# Volume per atom and density of crystals that contain caesium

We calculated the volume per atom and density of 14 crystals that contain caesium with PBE. The calculations were run in VASP 6.6.1. The results are in the table. The mean atomic mass follows from the formula alone. It is not a result of the calculations.

```
crystal	structure	volume per atom (Å³)	density (g/cm³)	mean atomic mass (u)
CsW3	Im-3m	21.13	13.45	171.11
CsI	P4mm	50.78	4.25	129.91
Cs2TaGa	P6/mmm	50.98	4.21	129.12
CsPtS	P-6m2	27.49	7.25	120.02
Cs3Cu	I4/mmm	66.20	2.90	115.57
CsRu2	P4/mmm	23.13	8.02	111.68
Cs3Ti	Cu3Au type	66.15	2.80	111.65
Cs3Bi2Br9	P-3m1	42.20	4.32	109.70
Cs4C	Pm-3m	63.14	2.86	108.73
CsAgAs	P-6m2	33.78	5.17	105.23
Cs2Cl	R-3m	57.04	2.92	100.42
Cs2Ge3	P4mm	39.41	4.08	96.74
CsPbCl3	R32	37.75	3.93	89.29
CsCaF4	P4/mmm	22.16	3.11	41.50
```

In the table, the density ranges from 2.80 g/cm³ for Cs3Ti to 13.45 g/cm³ for CsW3. So CsW3 has the highest density and Cs3Ti the lowest density. There is a trend in the table. Crystals with a larger volume per atom tend to have a lower density. The trend does not hold for Cs3Bi2Br9 and CsCaF4. Cs3Bi2Br9 has a volume per atom of 42.20 Å³ and CsCaF4 one of 22.16 Å³. Still, the density of Cs3Bi2Br9 is higher: 4.32 g/cm³ against 3.11 g/cm³. The atoms of Cs3Bi2Br9 take up more room than those of CsCaF4. Even so, Cs3Bi2Br9 is denser. This is because its atoms are heavier, with a mean mass of 109.70 u against 41.50 u.